# Bulk modulus, Poisson's ratio and elastic constant C33 of crystals that contain zinc

Below you will find 10 crystals that contain zinc, together with their bulk modulus, Poisson's ratio and elastic constant C33. These numbers were calculated using UPET and PET-OMat-S+D3(BJ).

| crystal | bulk modulus (GPa) | Poisson's ratio | C33 (GPa) |
|---|---|---|---|
| ZnPbI4 (P3m1) | 15.85 | 0.35 | 22.61 |
| ZnPbTe2 (P6_3mc) | 24.34 | 0.32 | 31.58 |
| ZnCd2Te3 (I-4m2) | 42.13 | 0.35 | 54.79 |
| HgZnTe2 (R3m) | 42.56 | 0.33 | 77.12 |
| ZnAl2Se4 (I-4) | 44.20 | 0.24 | 70.72 |
| Zn3HgTe4 (P3m1) | 45.23 | 0.32 | 88.94 |
| Zn5Te3Se2 (I-4m2) | 52.93 | 0.31 | 70.55 |
| Zn2TeSe (P3m1) | 54.22 | 0.32 | 107.78 |
| MgZnSe2 (P3m1) | 55.25 | 0.34 | 96.48 |
| Zn2BeS3 (P3m1) | 81.62 | 0.30 | 165.82 |

Of the crystals in the table, Zn2BeS3 has the highest elastic constant C33, at 165.82 GPa, and ZnPbI4 has the lowest, at 22.61 GPa. There is a tendency here: the higher the elastic constant C33, the higher the bulk modulus. It does not hold for every pair. Not every pair follows this. The bulk modulus of HgZnTe2 (42.56 GPa) is lower than that of Zn5Te3Se2 (52.93 GPa), even though HgZnTe2 has a higher elastic constant C33, 77.12 GPa against 70.55 GPa.